### Computed values of maximum zone-centre phonon frequency without LO shift, electronic permittivity and elastic constant C12 for crystals that contain nitrogen

The following table contains the maximum zone-centre phonon frequency without LO shift, electronic permittivity and elastic constant C12 of 8 crystals that contain nitrogen. All values are calculated, using PBE in VASP 6.6.1.

| crystal | max. phonon at Γ, no LO shift (cm⁻¹) | electronic relative permittivity | C12 (GPa) |
|---|---|---|---|
| YScAlN3 (P3m1) | 648.0 | 9.4 | 128 |
| AlGa2N3 (P3m1) | 728.4 | 5.5 | 106 |
| YScN2 (P3m1) | 527.1 | 7.0 | 137 |
| Ge3N4 (Fd-3m) | 794.9 | 7.1 | 144 |
| ScAlGaN3 (P3m1) | 684.9 | 8.1 | 123 |
| GaInB2N4 (P-42m) | 882.6 | 6.5 | 153 |
| InB3N4 (P-43m) | 977.8 | 5.6 | 173 |
| SiGe5N8 (F-43m) | 826.4 | 6.7 | 153 |

The highest elastic constant C12 in the table belongs to InB3N4, at 173 GPa. The lowest belongs to AlGa2N3, at 106 GPa. In most cases, a crystal with a higher maximum zone-centre phonon frequency without LO shift also has a higher elastic constant C12.

Comparing AlGa2N3 with YScN2 gives a counterexample. The maximum zone-centre phonon frequency without LO shift is higher for AlGa2N3 (728.4 cm⁻¹ against 527.1 cm⁻¹), while the elastic constant C12 is lower (106 GPa against 137 GPa). For the 3 entries that contain aluminium, the elastic constant C12 averages 119 GPa. The remaining entries average 152 GPa.